The table lists the band gap and mean nearest-neighbour distance of 9 crystals of space group I-42m, calculated with PBEsol in GPAW 26.7.0. Unlike the other columns, the mean atomic mass comes from the formula alone and was not calculated.

```
crystal     band gap (eV)  mean nearest-neighbour distance (Å)  mean atomic mass (u)
Cu2ZnSnS4             0.0                                2.305                    55
GaInCu2Se4            0.0                                2.427                    78
ZrTi3O8               2.5                                1.899                    30
KYNb2O6               0.0                                2.111                    41
SrCaTi2O6             2.2                                2.062                    32
BaZrAl2O6             3.0                                2.019                    38
ZrHf3Se8              0.6                                2.628                   105
InCd2CuS4             0.3                                2.374                    66
Zr3HfO8               4.1                                2.066                    48
```

The largest mean nearest-neighbour distance belongs to ZrHf3Se8, at 2.628 Å. The smallest mean nearest-neighbour distance belongs to ZrTi3O8, at 1.899 Å. As a tendency, a higher mean atomic mass goes with a larger mean nearest-neighbour distance. A few crystals may depart from it. An exception can be seen in BaZrAl2O6 and SrCaTi2O6. With a mean atomic mass of 38 u against 32 u, BaZrAl2O6 has the higher mean atomic mass, and still its mean nearest-neighbour distance is smaller: 2.019 Å against 2.062 Å for SrCaTi2O6.